We begin with a table of 19 crystals of space group I4/mcm and their Debye temperature and elastic constant C13. The values come from calculations with PBEsol, carried out in the unnamed code.

```
crystal   elastic Debye temperature (K)  C13 (GPa)
RbInS2                              206       8.12
CsInS2                              183       7.49
V2Co                                455     147.64
Ir3Ge                               353     227.09
CoPb2                               206      57.98
Na2Zn                               229       9.33
FeBi2                               178      61.35
In2Co                               288      10.86
RuSn2                               330      89.52
Ti5AlSb2                            431      62.03
Al5Cu                               447      63.10
GaTlTe2                             159      17.56
Ta2Pt                               320     138.17
SrTiO3                              636     119.07
KInS2                               232       8.10
Ba3GaO5                             302      59.08
Th2GaH4                             362      64.68
Th2InH4                             353      55.41
In2Ir                               242      74.25
```

Of all the crystals listed, SrTiO3 has the highest Debye temperature, at 636 K. The lowest Debye temperature belongs to GaTlTe2, at 159 K. Crystals with a higher elastic constant C13 tend to have a higher Debye temperature as well.

In2Ir and Th2InH4 are one example that goes against this tendency. In2Ir has the higher elastic constant C13 (74.25 GPa against 55.41 GPa), but its Debye temperature is lower: 242 K against 353 K. Although FeBi2 and Ti5AlSb2 differ little in elastic constant C13 (61.35 GPa against 62.03 GPa), their Debye temperatures are clearly apart: 178 K against 431 K.